Table contents: density and band gap of 10 crystals that contain beryllium, from PBE calculations performed with VASP 6.6.1. The mean atomic mass column is obtained from composition alone, not from the calculations.

```json
[
  {"crystal": "BeTlMo", "structure": "P6_3/mmc", "mean atomic mass (u)": 103.11, "density (g/cm³)": 9.81, "band gap (eV)": 0.00},
  {"crystal": "Be3Te2O", "structure": "P4mm", "mean atomic mass (u)": 49.71, "density (g/cm³)": 4.03, "band gap (eV)": 1.19},
  {"crystal": "Be3ReH", "structure": "P4/mmm", "mean atomic mass (u)": 42.85, "density (g/cm³)": 6.92, "band gap (eV)": 0.00},
  {"crystal": "Be3Cd2O3", "structure": "P3m1", "mean atomic mass (u)": 37.48, "density (g/cm³)": 3.92, "band gap (eV)": 0.00},
  {"crystal": "Be3Sn", "structure": "I4/mmm", "mean atomic mass (u)": 36.44, "density (g/cm³)": 4.66, "band gap (eV)": 0.00},
  {"crystal": "BeRuF6", "structure": "Fm-3m", "mean atomic mass (u)": 28.01, "density (g/cm³)": 3.69, "band gap (eV)": 0.00},
  {"crystal": "BeS", "structure": "P6_3/mmc", "mean atomic mass (u)": 20.54, "density (g/cm³)": 1.92, "band gap (eV)": 4.22},
  {"crystal": "BeS", "structure": "P4_2/mbc", "mean atomic mass (u)": 20.54, "density (g/cm³)": 1.30, "band gap (eV)": 3.62},
  {"crystal": "BeS", "structure": "I4cm", "mean atomic mass (u)": 20.54, "density (g/cm³)": 2.11, "band gap (eV)": 4.06},
  {"crystal": "CaBe2O3", "structure": "R-3m", "mean atomic mass (u)": 17.68, "density (g/cm³)": 1.90, "band gap (eV)": 0.74}
]
```

The data show a general trend of band gap falling with increasing density. Be3Te2O deviates from this trend: its density (4.03 g/cm³) exceeds that of BeRuF6 (3.69 g/cm³), yet its band gap (1.19 eV) is larger than that of BeRuF6 (0.00 eV). Despite similar density (1.92 g/cm³ for BeS (P6_3/mmc), 1.90 g/cm³ for CaBe2O3), the band gap differs markedly: 4.22 eV against 0.74 eV. Band gaps calculated with PBE are typically smaller than measured values.